Below are 16 crystals that contain oxygen. For each, the band gap, longitudinal speed of sound, Young's modulus and mean nearest-neighbour distance were calculated with r2SCAN, using VASP.

| crystal | band gap (eV) | longitudinal speed of sound (km/s) | Young's modulus (GPa) | mean nearest-neighbour distance (Å) |
|---|---|---|---|---|
| RuSbO3 (R3c) | 0.00 | 4.282 | 107 | 2.0792 |
| SrWO3 (cubic perovskite) | 0.00 | 6.223 | 222 | 2.1606 |
| BaFeO3 (cubic perovskite) | 0.00 | 6.647 | 242 | 2.1336 |
| BaRuO3 (cubic perovskite) | 0.00 | 6.415 | 240 | 2.1796 |
| CaWO3 (cubic perovskite) | 0.00 | 6.300 | 155 | 2.1385 |
| TlBiO3 (cubic perovskite) | 0.00 | 4.543 | 163 | 2.3061 |
| Sr6Si2SO (C2/m) | 0.92 | 4.345 | 50 | 2.7237 |
| SeO3 (R-3c) | 1.17 | 7.827 | 327 | 1.8127 |
| AlGaCu2O4 (P-3m1) | 1.70 | 7.006 | 197 | 1.8822 |
| CaTa2O6 (Fm-3m) | 2.60 | 7.493 | 300 | 2.0593 |
| TiO2 (Pbcn) | 3.01 | 9.151 | 256 | 1.8812 |
| SrCaO2 (P-3m1) | 3.78 | 6.755 | 168 | 2.4885 |
| SrHfO3 (cubic perovskite) | 4.34 | 6.582 | 274 | 2.2227 |
| MgAlGaO4 (Imma) | 4.78 | 8.548 | 248 | 1.9354 |
| MgTa2O6 (C2/m) | 4.92 | 5.191 | 137 | 1.8847 |
| SiO2 (C2/m) | 6.84 | 10.810 | 407 | 1.7689 |

At the top of the range lies SiO2, with a Young's modulus of 407 GPa. At the bottom lies Sr6Si2SO, with 50 GPa. A trend is visible. Crystals with a higher longitudinal speed of sound mostly show a higher Young's modulus. Not every pair follows this. AlGaCu2O4 has a longitudinal speed of sound of 7.006 km/s, and SrHfO3 one of 6.582 km/s. The Young's modulus of AlGaCu2O4 is lower, however, at 197 GPa compared with 274 GPa. The same holds for SrCaO2 and BaRuO3. The longitudinal speed of sound of SrCaO2 is 6.755 km/s, and that of BaRuO3 is 6.415 km/s. Thus SrCaO2 has the higher longitudinal speed of sound. Its Young's modulus of 168 GPa is nevertheless lower than the 240 GPa of BaRuO3.